**Maximum atomic spin moments for a set of crystals that contain titanium**

We calculate the maximum atomic spin moments of 12 crystals that contain titanium. We use WC and run the calculations in SIESTA 5.4.2. The table below shows the results. We take the structures as relaxed with PBEsol. The column of mean atomic mass needs no calculation. The formula determines it.

```
crystal,structure,max. spin moment of an atom (μB),mean atomic mass (u)
Ti4FeS8,F-43m,2.9,38.75
TiFePb2O6,P4/mmm,2.7,61.41
Ti3CrC2,P6_3/mmc,2.5,36.60
TiTaCrN3,P-3m1,2.2,53.81
TiBr2,fluorite,1.9,69.22
Ca2TiCrO6,P4/mmm,1.8,27.60
TiF2,fluorite,1.8,28.62
TiNbCo2,P4/mmm,1.1,64.66
TiVO4,Pc,0.9,27.13
TiNb2Co4Ag,R-3m,0.8,72.16
La2ScTiO6,Pm,0.6,46.66
HfTi2NbO8,Cmm2,0.2,41.26
```

Compare the mean atomic mass with the maximum atomic spin moment. No clear trend links them in this set. The maximum atomic spin moment ranges from 0.2 μB for HfTi2NbO8 to 2.9 μB for Ti4FeS8. The 3 crystals that contain niobium have a mean maximum atomic spin moment of 0.7 μB. The others have a mean of 1.9 μB.